### Table of crystals of space group C2/m that contain sulfur with their mean nearest-neighbour distance and density

Below you'll find mean nearest-neighbour distance and density for 11 crystals of space group C2/m that contain sulfur. These are calculated values (PET-OMat-S+D3(BJ), run in UPET 0.3.1). The mean atomic mass isn't a calculated result. It follows directly from the formula.

| crystal | mean nearest-neighbour distance (Å) | density (g/cm³) | mean atomic mass (u) |
|---|---|---|---|
| ZnPS3 | 2.1354 | 3.3 | 38.5 |
| As2S3 | 2.3569 | 3.9 | 49.2 |
| Zr3HfS8 | 2.5485 | 4.5 | 59.1 |
| HfTiSn2S8 | 2.4929 | 4.6 | 60.0 |
| HfSn3S8 | 2.5662 | 4.9 | 65.9 |
| Mo2SeS3 | 2.4179 | 5.6 | 61.2 |
| ZrHf4S10 | 2.5375 | 5.8 | 75.1 |
| As2Te2S | 2.6160 | 5.8 | 87.4 |
| WSeS | 2.4484 | 8.7 | 98.3 |
| WTeS | 2.5059 | 8.9 | 114.5 |
| W2Se3S | 2.4696 | 9.1 | 106.1 |

- The density ranges from 3.3 g/cm³ for ZnPS3 up to 9.1 g/cm³ for W2Se3S.
- Going up in mean atomic mass, the density mostly goes up as well: a higher mean atomic mass tends to come with a higher density.
- One exception is HfSn3S8 compared with Mo2SeS3: the mean atomic mass of HfSn3S8 is higher (65.9 u against 61.2 u), but its density is lower, at 4.9 g/cm³ against 5.6 g/cm³.
- More room per atom is what makes HfSn3S8 less dense than Mo2SeS3: 22.419 Å³ versus 18.084 Å³. That outweighs the heavier atoms of HfSn3S8, since density is just mean atomic mass over volume per atom.
- Taking the 3 crystals that contain tungsten as one group, their mean density is 8.9 g/cm³, while the other crystals average 4.8 g/cm³.